### Crystals of space group C2/m: density, formation energy and volume per atom

The table lists the density, formation energy and volume per atom of 9 crystals of space group C2/m, calculated with LDA in SIESTA 5.4.2. The mean atomic mass followed from the formula and was not part of the calculated results.

```
crystal    density (g/cm³)  formation energy (eV/atom)  volume per atom (Å³)  mean atomic mass (u)
Ga2InN3              7.874                      −0.348                10.414                  49.4
B3PN2                2.428                      −0.819                10.421                  15.2
Hf2NbWC4            12.735                      −0.737                11.112                  85.2
Sc5InN6              5.252                      −2.166                11.162                  35.3
MgHgPd2O4            8.379                      −1.049                12.429                  62.7
ZnSnO3               6.190                      −1.833                12.453                  46.4
TaPt5               21.388                      −0.560                14.963                 192.7
Nb2WMo2             11.691                      −0.078                15.952                 112.3
SiSn3Se8             5.700                      −0.195                24.663                  84.7
```

A higher mean atomic mass generally went together with a higher density. SiSn3Se8 was an exception when compared with Ga2InN3. Its mean atomic mass was higher, 84.7 u against 49.4 u, and yet its density was lower, 5.700 g/cm³ against 7.874 g/cm³.

For SiSn3Se8 the atoms were heavier on average than for Ga2InN3, but they took up more room (24.663 Å³ against 10.414 Å³), and this made SiSn3Se8 the less dense one. The mean density was 5.185 g/cm³ for the 3 crystals that contain nitrogen, and 11.014 g/cm³ for the rest. The calculations used LDA, which usually gives slightly smaller volumes than measured and hence slightly higher densities.